We calculated the Fermi velocity and longitudinal speed of sound of 6 crystals of space group P-4m2 with PBEsol, using VASP 6.6.1. The results are given in the table.

```
crystal  mean Fermi velocity (×10⁵ m/s)  longitudinal speed of sound (km/s)
In2SbAs                             9.6                                3.70
TaNbC2                              6.1                                6.05
HfTaC2                              6.0                                5.21
InNiSb2                             5.2                                3.19
MgCuO2                              1.7                                6.22
Co2BrN                              1.5                                4.43
```

The longitudinal speed of sound shows no clear trend with the Fermi velocity.